## Computed values of change in volume per atom and distance to the site's neighbours for point defects in crystals that contain titanium

Listed below are the calculated change in volume per atom and distance to the site's neighbours of 15 point defects in crystals that contain titanium. All values come from PBE+D3(BJ) calculations carried out in GPAW 26.7.0.

<table>
<tr><th>crystal</th><th>crystal structure</th><th>defect</th><th>change in volume (%)</th><th>mean distance to neighbours (Å)</th></tr>
<tr><td>TiPtSe4</td><td>P-3m1</td><td>25% As</td><td>-3.5</td><td>2.601</td></tr>
<tr><td>TiWTe2S2</td><td>P-6m2</td><td>25% Cl</td><td>-2.6</td><td>2.459</td></tr>
<tr><td>TiSn2Se6</td><td>P-3m1</td><td>Ga-doped, cell of 36 atoms</td><td>-2.5</td><td>2.611</td></tr>
<tr><td>TiSnS4</td><td>P-3m1</td><td>As-doped, −1.2% biaxial strain in the (0001) plane, cell of 24 atoms</td><td>-1.9</td><td>2.579</td></tr>
<tr><td>TiIN</td><td>Pmmn</td><td>Se-doped, cell of 24 atoms</td><td>-1.4</td><td>2.532</td></tr>
<tr><td>TiSn3Se8</td><td>P-3m1</td><td>In-doped, cell of 36 atoms</td><td>-1.2</td><td>2.734</td></tr>
<tr><td>ZrTiSn2S8</td><td>P3m1</td><td>4.17% P</td><td>-1.0</td><td>2.469</td></tr>
<tr><td>HfTiTe2Se2</td><td>P3m1</td><td>Sb-doped, cell of 24 atoms</td><td>-0.9</td><td>2.840</td></tr>
<tr><td>TiAsCl</td><td>P3m1</td><td>11.1% S, −1% biaxial strain in the (0001) plane</td><td>-0.6</td><td>2.410</td></tr>
<tr><td>TiS3</td><td>P2_1/m</td><td>8.33% Cl, +0.75% biaxial strain in the (001) plane</td><td>-0.5</td><td>2.533</td></tr>
<tr><td>TiPtTe2Se2</td><td>P3m1</td><td>25% Bi</td><td>0.1</td><td>2.755</td></tr>
<tr><td>TiSnSe2S2</td><td>P2/m</td><td>Sb-doped, cell of 24 atoms</td><td>0.2</td><td>2.650</td></tr>
<tr><td>TiVSe2S2</td><td>P3m1</td><td>12.5% Cl</td><td>0.4</td><td>2.500</td></tr>
<tr><td>TiPBr</td><td>Pmmn</td><td>Sc-doped, cell of 24 atoms</td><td>2.1</td><td>2.582</td></tr>
<tr><td>TiCl3</td><td>P6_3/mcm</td><td>25% Zr</td><td>3.2</td><td>2.501</td></tr>
</table>

In this set of crystals, the change in volume per atom does not follow the distance to the site's neighbours in any recognizable way. The largest change in volume per atom in the table belongs to TiCl3 with 25% Zr, at 3.2 %, and the smallest to TiPtSe4 with 25% As, at -3.5 %. For As-doped TiSnS4 and Sc-doped TiPBr, the distance to the site's neighbours is nearly equal (2.579 Å and 2.582 Å), while the change in volume per atom differs markedly (-1.9 % and 2.1 %).